The table below lists the change in volume per atom and distance to the site's neighbours of 11 point defects in crystals that contain antimony, as calculated with PET-OMat-S in UPET.

```
crystal,crystal structure,defect,change in volume (%),mean distance to neighbours (Å)
Al3Ga4SbAs6,I-4m2,8.33% C,-4.6,2.05
NaBeSb,P6_3/mmc,"Ga-doped, −1.6% biaxial strain in the (0001) plane, cell of 24 atoms",1.3,2.51
Ga3In2Sb5,Imm2,10% Ge,-2.5,2.52
In2SbP,P3m1,"Zn-doped, cell of 36 atoms",-1.6,2.57
AlGa2Sb3,P3m1,12.5% Zn,-0.5,2.65
Mg3SbAs,Pmm2,25% Ge,-2.8,2.73
Mo3Sb7,Im-3m,8.33% W,0.0,2.86
AlGa2In3Sb6,Cm,"Sn-doped, cell of 24 atoms",0.8,2.88
Sb,R-3m,3.12% Au,-3.1,3.01
GaSb,I-4m2,6.25% Sn,1.4,3.10
SrCuSb,P6_3/mmc,12.5% Sc,-3.6,3.29
```

SrCuSb with 12.5% Sc is found to have the largest distance to the site's neighbours in the table (3.29 Å), while Al3Ga4SbAs6 with 8.33% C has the smallest (2.05 Å). The change in volume per atom and the distance to the site's neighbours do not appear to be related in any clear way here. For the 3 crystals that contain aluminium, the mean distance to the site's neighbours is 2.53 Å. For the remaining crystals it is 2.82 Å.